**Worked example: c-axis Drude plasma energy and Young's modulus of crystals that contain tungsten**

The c-axis Drude plasma energy and Young's modulus of 8 crystals that contain tungsten were calculated with PBEsol. The program was VASP 6.6.1. The results are in the table.

```json
[
  {"crystal": "CoRu2W (P4/mmm)", "c-axis Drude plasma energy (eV)": 5.58, "Young's modulus (GPa)": 443.58},
  {"crystal": "WMoB (P3m1)", "c-axis Drude plasma energy (eV)": 6.40, "Young's modulus (GPa)": 416.38},
  {"crystal": "TiWN (I4_1md)", "c-axis Drude plasma energy (eV)": 3.12, "Young's modulus (GPa)": 338.25},
  {"crystal": "MgPt2W (P4/mmm)", "c-axis Drude plasma energy (eV)": 5.12, "Young's modulus (GPa)": 275.12},
  {"crystal": "TaVW2 (P4/mmm)", "c-axis Drude plasma energy (eV)": 7.84, "Young's modulus (GPa)": 225.57},
  {"crystal": "WMoN2 (P3m1)", "c-axis Drude plasma energy (eV)": 6.19, "Young's modulus (GPa)": 213.84},
  {"crystal": "CuW (P4/nmm)", "c-axis Drude plasma energy (eV)": 3.78, "Young's modulus (GPa)": 190.33},
  {"crystal": "WSiC2 (P-4m2)", "c-axis Drude plasma energy (eV)": 5.28, "Young's modulus (GPa)": 190.30}
]
```

Is the Young's modulus related to the c-axis Drude plasma energy here? The table shows no clear link.